For 9 crystals of space group I-4m2 that contain gallium, mean nearest-neighbour distance, band gap and formation energy were calculated with r2SCAN, using GPAW. The table gives the results.

```
crystal      mean nearest-neighbour distance (Å)  band gap (eV)  formation energy (eV/atom)
AlGa2AsP2                                 2.3919          1.825                      -0.565
Ga3As2P                                   2.4213          1.359                      -0.467
GaIn2As3                                  2.5601          0.224                      -0.393
MgTi2Ga                                   2.7658          0.000                      -0.093
Ga3BiAs2                                  2.5276          0.000                      -0.263
MgGaCu2                                   2.6742          0.000                      -0.077
Ga2GeTe2Se2                               2.6919          0.000                      -0.183
GaSi                                      2.5934          0.000                       0.364
GaSb                                      2.8379          0.000                       0.055
```

As a rule, where the formation energy is higher, the band gap is smaller. Of all entries, GaSi shows the highest formation energy (0.364 eV/atom) and AlGa2AsP2 the lowest (-0.565 eV/atom). Mean formation energy: -0.422 eV/atom for the 4 crystals that contain arsenic, 0.013 eV/atom for the others.